Using PBE+D3(BJ) in the unnamed plane-wave code, we calculated the minimum optical phonon frequency, density and mean nearest-neighbour distance of 13 crystals that contain selenium, and the results are collected in the table below.

```
crystal            min. optical phonon at Γ (cm⁻¹)  density (g/cm³)  mean nearest-neighbour distance (Å)
HfPt2Se6 (C2/m)                                -48              8.8                                2.547
W2Mo2Se5S3 (P3m1)                               19              7.7                                2.478
WMoSe2S2 (Cm)                                  117              7.5                                2.441
Bi2Sb2Te5Se (Cm)                                34              7.2                                3.003
BiSb3Te4Se2 (Cm)                                42              6.8                                2.988
Mo2Se3S (P-3m1)                                 21              6.7                                2.486
ZrHfSe4 (C2/m)                                  59              6.7                                2.671
PtSnSe2S2 (C2/m)                                81              6.6                                2.485
ZrHfSnSe6 (P312)                                39              6.4                                2.686
GaIn7TeSe7 (P3m1)                               12              5.5                                2.663
TiSnSe2S2 (Pm)                                  65              4.8                                2.507
Al2Ga2Se3S (P3m1)                               14              4.0                                2.425
Al4TeSeS2 (P3m1)                                24              3.2                                2.439
```

WMoSe2S2 has the highest minimum optical phonon frequency in the table, 117 cm⁻¹, and HfPt2Se6 the lowest minimum optical phonon frequency, -48 cm⁻¹. Knowing the mean nearest-neighbour distance of a crystal in this table tells one little about its minimum optical phonon frequency. WMoSe2S2 and Al2Ga2Se3S have almost the same mean nearest-neighbour distance, 2.441 Å and 2.425 Å, yet their minimum optical phonon frequency differs clearly: 117 cm⁻¹ against 14 cm⁻¹. The phonon frequencies are tabulated below. By convention, imaginary frequencies are given as negative numbers, and any such value indicates that the structure is unstable in this arrangement.